The table lists the mean nearest-neighbour distance and formation energy of 8 crystals of space group Pm-3n that contain tungsten, calculated with PBEsol in VASP.

```json
[
  {"crystal": "AlW3", "mean nearest-neighbour distance (Å)": 2.5520, "formation energy (eV/atom)": -0.0715},
  {"crystal": "PtW3", "mean nearest-neighbour distance (Å)": 2.5684, "formation energy (eV/atom)": -0.0029},
  {"crystal": "GaW3", "mean nearest-neighbour distance (Å)": 2.5489, "formation energy (eV/atom)": 0.0280},
  {"crystal": "ReW3", "mean nearest-neighbour distance (Å)": 2.5722, "formation energy (eV/atom)": 0.0336},
  {"crystal": "TcW3", "mean nearest-neighbour distance (Å)": 2.5650, "formation energy (eV/atom)": 0.0579},
  {"crystal": "RuW3", "mean nearest-neighbour distance (Å)": 2.5549, "formation energy (eV/atom)": 0.0918},
  {"crystal": "W3Mo", "mean nearest-neighbour distance (Å)": 2.5878, "formation energy (eV/atom)": 0.1074},
  {"crystal": "TaW3", "mean nearest-neighbour distance (Å)": 2.6190, "formation energy (eV/atom)": 0.1196}
]
```

The mean nearest-neighbour distance ranges from 2.5489 Å for GaW3 to 2.6190 Å for TaW3. The mean nearest-neighbour distance mostly follows the formation energy, being larger in crystals whose formation energy is higher. RuW3 and PtW3 run against the tendency. RuW3 has the higher formation energy, 0.0918 eV/atom against -0.0029 eV/atom, yet the smaller mean nearest-neighbour distance, 2.5549 Å against 2.5684 Å.